Defect formation energy and outward shift of the neighbours of point defects in crystals that contain copper from calculation

For 17 point defects in crystals that contain copper, the table reports defect formation energy and outward shift of the neighbours. All entries come from PBEsol calculations run in VASP.

<table>
<tr><th>crystal</th><th>crystal structure</th><th>defect</th><th>defect formation energy (eV)</th><th>mean outward shift of neighbours (Å)</th></tr>
<tr><td>LaCuSb2</td><td>P4/nmm</td><td>Cu-on-Sb antisite (4-fold site), cell of 32 atoms</td><td>2.082</td><td>-0.2</td></tr>
<tr><td>Ti2AlCu</td><td>Cmmm</td><td>Ti-on-Al antisite, cell of 32 atoms</td><td>1.065</td><td>0.0</td></tr>
<tr><td>BaGaCuP2</td><td>I-4m2</td><td>Ga-on-Cu antisite, cell of 25 atoms</td><td>0.838</td><td>0.0</td></tr>
<tr><td>InCuO2</td><td>R-3m</td><td>Cu-on-In antisite, cell of 28 atoms</td><td>2.961</td><td>-0.1</td></tr>
<tr><td>SrCaCu2O4</td><td>P4/mmm</td><td>O vacancy, cell of 31 atoms</td><td>2.428</td><td>0.0</td></tr>
<tr><td>GaCuS2</td><td>R-3m</td><td>Cu vacancy, cell of 27 atoms</td><td>0.068</td><td>0.1</td></tr>
<tr><td>CuP2</td><td>P2_1/c</td><td>Cu-on-P antisite (5-fold site), cell of 24 atoms</td><td>1.863</td><td>0.1</td></tr>
<tr><td>CuAuSn</td><td>I4/mmm</td><td>Au vacancy, cell of 29 atoms</td><td>0.975</td><td>-0.1</td></tr>
<tr><td>AlCuTe2</td><td>R-3m</td><td>Al-on-Te antisite, cell of 28 atoms</td><td>1.409</td><td>0.1</td></tr>
<tr><td>AlInCu2O4</td><td>P-3m1</td><td>Al-on-In antisite, cell of 32 atoms</td><td>-4.217</td><td>-0.2</td></tr>
<tr><td>InCuSnO4</td><td>Imma</td><td>In-on-Cu antisite, cell of 28 atoms</td><td>-1.605</td><td>0.1</td></tr>
<tr><td>VCu3S4</td><td>I-42m</td><td>Cu-on-V antisite, cell of 32 atoms</td><td>2.732</td><td>0.0</td></tr>
<tr><td>Cu7AgO4</td><td>P2/m</td><td>Cu vacancy (site 2 of 4), cell of 23 atoms</td><td>0.675</td><td>-0.1</td></tr>
<tr><td>Cu3Pt</td><td>Cu3Au type</td><td>Cu vacancy, cell of 31 atoms</td><td>1.528</td><td>0.0</td></tr>
<tr><td>AlCu2Ag2</td><td>I4mm</td><td>Al-on-Cu antisite (13-fold site), cell of 25 atoms</td><td>-0.733</td><td>0.0</td></tr>
<tr><td>KCu4Se3</td><td>P4/mmm</td><td>Cu vacancy, cell of 31 atoms</td><td>0.251</td><td>-0.1</td></tr>
<tr><td>MnAlCu2</td><td>Heusler</td><td>Al-on-Cu antisite, cell of 32 atoms</td><td>0.274</td><td>0.1</td></tr>
</table>

Values of defect formation energy range from -4.217 eV for the Al-on-In antisite in AlInCu2O4 up to 2.961 eV for the Cu-on-In antisite in InCuO2. Comparing outward shift of the neighbours with defect formation energy across the entries reveals no clear pattern. Mean defect formation energy: -0.954 eV for the 3 crystals that contain indium, 1.104 eV for the others.

Energies refer to neutral defects and to atoms exchanged with the pure elements.